Below are the surface energy, minimum direct gap and electron affinity of 10 films with (001) faces, all calculated with PBEsol using GPAW 26.7.0.

```
crystal,crystal structure,film,surface energy (J/m²),minimum direct gap (eV),electron affinity (eV)
SnF2(001),P2_12_12_1,16.5 Å,0.154,3.96,2.350
MgO(001),rock salt,4.2 Å,1.014,3.42,1.907
Sc2TaNbO8(001),Immm,6.8 Å,0.414,3.28,4.024
ZrTiO4(001),C2/m,14.4 Å,1.334,2.83,3.676
SiGeO4(001),P2_1/c,9.3 Å,1.870,2.60,4.563
ZnSnO3(001),C2/m,7.5 Å,0.937,1.80,5.955
BaMoS4(001),I4_1/a,8.1 Å,0.173,1.26,4.458
TaInSe2S2(001),P2_1/c,6.3 Å,0.314,1.00,4.872
SnO2(001),Pa-3,7.7 Å,1.653,0.86,6.428
PdPtSe2S2(001),P2_1/c,11.2 Å,0.738,0.25,4.865
```

The electron affinity is largest for SnO2(001) (6.428 eV) and smallest for MgO(001) (1.907 eV). Where the electron affinity is larger, the minimum direct gap is mostly smaller. The tendency does not hold for ZnSnO3(001) and PdPtSe2S2(001). With 5.955 eV against 4.865 eV, ZnSnO3(001) has the larger electron affinity, but its minimum direct gap, 1.80 eV, is larger than that of PdPtSe2S2(001), 0.25 eV.